The table lists the band gaps of 8 crystals that contain mercury, calculated with PBEsol in GPAW 26.7.0 with local orbitals. Before these calculations, the structures were relaxed with r2SCAN. The mean atomic mass is not a calculated result. It follows from the chemical formula. As is usual for PBEsol, the calculated band gaps are likely smaller than measured ones. Whether every crystal listed here can actually be made is not settled by these calculations. Some of them are known only on paper.

| crystal | structure | mean atomic mass (u) | band gap (eV) |
|---|---|---|---|
| Hg2SnTe2Se | P-3m1 | 142 | 0.0 |
| HgF2 | fluorite | 80 | 0.7 |
| Tl2HgTe4 | I-4 | 160 | 0.0 |
| In2HgTe4 | I-4 | 134 | 0.5 |
| CaHgF4 | P4/mmm | 53 | 2.3 |
| HgPbSeS | P4/mmm | 130 | 0.0 |
| MgZnHgTe3 | Imm2 | 112 | 0.6 |
| Al2HgTe4 | I-4 | 109 | 1.2 |

Most crystals with a larger band gap have a lower mean atomic mass, with some exceptions. Compare In2HgTe4 and HgPbSeS. With 0.5 eV, the band gap of In2HgTe4 is larger than the 0.0 eV of HgPbSeS, yet its mean atomic mass, 134 u, is higher than 130 u.